# Crystals of space group P4/mmm and their maximum zone-centre phonon frequency without LO shift and density

Below are 8 crystals of space group P4/mmm. We calculated their maximum zone-centre phonon frequency without LO shift and density with SevenNet-0, using SevenNet.

| crystal | max. phonon at Γ, no LO shift (cm⁻¹) | density (g/cm³) |
|---|---|---|
| Ga2FePt | 216.8 | 11.755 |
| Ti2Co5NiMo2 | 245.6 | 8.424 |
| HfMoN2 | 437.6 | 11.443 |
| KSrTi2O6 | 700.0 | 4.284 |
| ZrSn3O6 | 737.8 | 6.288 |
| Ca2LuTaO6 | 827.6 | 6.318 |
| Sc2ZrPbO6 | 835.6 | 6.181 |
| LaAl2FeO6 | 934.5 | 5.477 |

Crystals with a higher density tend to have a lower maximum zone-centre phonon frequency without LO shift. Take Ca2LuTaO6 and KSrTi2O6. The density of Ca2LuTaO6 is higher (6.318 g/cm³ vs. 4.284 g/cm³), but its maximum zone-centre phonon frequency without LO shift is higher (827.6 cm⁻¹ vs. 700.0 cm⁻¹). This goes against the trend.